The rows hold 14 crystals of space group Pmm2. Their volume per atom and density are calculated values, obtained with PBE in VASP. The mean atomic mass was not computed. It is read off the chemical formula.

| crystal | mean atomic mass (u) | volume per atom (Å³) | density (g/cm³) |
|---|---|---|---|
| CaMgAsCl | 43.69 | 24.798 | 2.9 |
| Ga2In2As3P | 78.10 | 25.809 | 5.0 |
| AlIn3Sb3As | 101.46 | 33.089 | 5.1 |
| SnGeSiC | 57.86 | 18.521 | 5.2 |
| Zn3Sn2PbAs3P3 | 79.87 | 25.177 | 5.3 |
| RbCd3HgAs3 | 106.01 | 28.158 | 6.3 |
| Li2AgAuPd2O4 | 59.56 | 12.857 | 7.7 |
| TaVSnC | 90.65 | 17.482 | 8.6 |
| Cu12Sn3Sb | 77.53 | 14.775 | 8.7 |
| TaMo3As4 | 96.06 | 16.690 | 9.6 |
| In3Au2Pd2Sn | 133.74 | 20.545 | 10.8 |
| TaNbCN | 74.97 | 11.245 | 11.1 |
| MnNi4PdPt2 | 98.29 | 13.058 | 12.5 |
| Rh3Ir | 125.24 | 14.196 | 14.6 |

Crystals with a larger volume per atom tend to have a lower density. One exception is In3Au2Pd2Sn. Its volume per atom is larger than that of Li2AgAuPd2O4, 20.545 Å³ against 12.857 Å³. Yet its density is higher, 10.8 g/cm³ against 7.7 g/cm³. The density of In3Au2Pd2Sn exceeds that of Li2AgAuPd2O4, though In3Au2Pd2Sn has the larger volume per atom. Its atoms weigh 133.74 u on average, against 59.56 u. Since density is mean atomic mass divided by volume per atom, that is the whole reason. RbCd3HgAs3 and CaMgAsCl likewise go against the tendency. With 28.158 Å³, RbCd3HgAs3 has the larger volume per atom of the two. CaMgAsCl has 24.798 Å³. Yet the density of RbCd3HgAs3, 6.3 g/cm³, is higher than that of CaMgAsCl, 2.9 g/cm³. Larger volume per atom, yet higher density: this holds for RbCd3HgAs3 compared with CaMgAsCl because its atoms are heavier, 106.01 u against 43.69 u. Density is mass per atom over volume per atom. At the top for volume per atom stands AlIn3Sb3As, with 33.089 Å³. At the bottom stands TaNbCN, with 11.245 Å³. Averaged over the 6 crystals that contain arsenic, the volume per atom is 25.620 Å³. Over all other crystals it is 15.335 Å³.

PBE usually gives volumes slightly larger than measured. Densities are therefore slightly too low.